The following table contains calculated band gap, ionisation energy and surface energy for 11 films that contain oxygen. The calculations used PBEsol as implemented in the unnamed code.

```
crystal        crystal structure    film  band gap (eV)  ionisation energy (eV)  surface energy (J/m²)
SrSO3(010)                P2_1/m  15.7 Å            3.9                   5.858                  0.575
ZnCdO2(11-20)               P3m1  13.5 Å            0.5                   5.700                  0.712
ZrTiO4(100)                I-4m2   5.8 Å            2.6                   6.658                  0.792
SnPbO3(110)                 Cmcm   9.3 Å            1.6                   5.499                  0.857
SrBiIO2(100)                Cmcm  11.7 Å            1.6                   6.014                  0.886
Ba2YNbO6(110)              Fm-3m   8.9 Å            2.4                   5.353                  1.317
AlWO4(110)                  C2/m   4.8 Å            1.0                   5.027                  1.412
ScTaO4(100)                 Cmmm  13.3 Å            0.9                   6.763                  1.792
GdGaO3(001)                 C2/m  17.3 Å            1.7                   5.336                  1.819
ZrHfO4(100)                 Pmmn   5.4 Å            2.6                   4.730                  1.822
Al2O3(11-20)                 R-3   9.6 Å            3.7                   7.344                  1.868
```

The surface energy is highest for Al2O3(11-20), at 1.868 J/m², and lowest for SrSO3(010), at 0.575 J/m². No clear relation between the surface energy and the ionisation energy is apparent in the table. ScTaO4(100) and GdGaO3(001) have nearly the same surface energy (1.792 J/m² and 1.819 J/m²) but clearly different values of ionisation energy (6.763 eV and 5.336 eV).